## Results for crystals of space group R-3 that contain oxygen: mean nearest-neighbour distance, Debye temperature, shear modulus and longitudinal speed of sound

Calculations with MACE-MPA-0 in MACE 0.3.16 provided the mean nearest-neighbour distance, Debye temperature, shear modulus and longitudinal speed of sound of the 12 crystals of space group R-3 that contain oxygen collected in the following table.

\begin{tabular}{lrrrr}
\hline
crystal & mean nearest-neighbour distance (Å) & elastic Debye temperature (K) & shear modulus (GPa) & longitudinal speed of sound (km/s) \\
\hline
LaYAl2O6 & 2.0056 & 664.51 & 114.81 & 7.67 \\
ScInB2O6 & 1.5446 & 615.47 & 71.92 & 7.52 \\
Y6MoO12 & 2.1187 & 473.65 & 60.39 & 6.49 \\
SiPbB2O6 & 1.5470 & 522.07 & 65.71 & 6.46 \\
TaAg2AsO6 & 2.0127 & 461.19 & 80.05 & 5.94 \\
SrCaC2O6 & 1.5318 & 417.75 & 26.98 & 5.88 \\
GePbB2O6 & 1.5590 & 451.41 & 54.04 & 5.75 \\
Pr2TiAlO6 & 2.0190 & 314.90 & 28.81 & 5.71 \\
Na2NbBiO6 & 2.0927 & 418.16 & 49.26 & 5.71 \\
Hf2ZnHgO6 & 2.0636 & 409.82 & 77.65 & 5.43 \\
SnPbB2O6 & 1.5766 & 403.22 & 46.43 & 5.40 \\
ZnHgC2O6 & 1.4940 & 306.63 & 23.75 & 4.81 \\
\hline
\end{tabular}

Crystals with a higher Debye temperature generally have a higher shear modulus as well, although the relation is not strict. Y6MoO12 and Hf2ZnHgO6 do not follow the tendency. The Debye temperature is 473.65 K for Y6MoO12 and 409.82 K for Hf2ZnHgO6, so higher for Y6MoO12, while the shear modulus of Y6MoO12 (60.39 GPa) is lower than that of Hf2ZnHgO6 (77.65 GPa).

The series SiPbB2O6 65.71 GPa, GePbB2O6 54.04 GPa, SnPbB2O6 46.43 GPa, in which one element is exchanged for heavier members of its group, shows a shear modulus that decreases at each step. Although the Debye temperature of SrCaC2O6 (417.75 K) is close to that of Hf2ZnHgO6 (409.82 K), the two crystals differ markedly in shear modulus: 26.98 GPa against 77.65 GPa.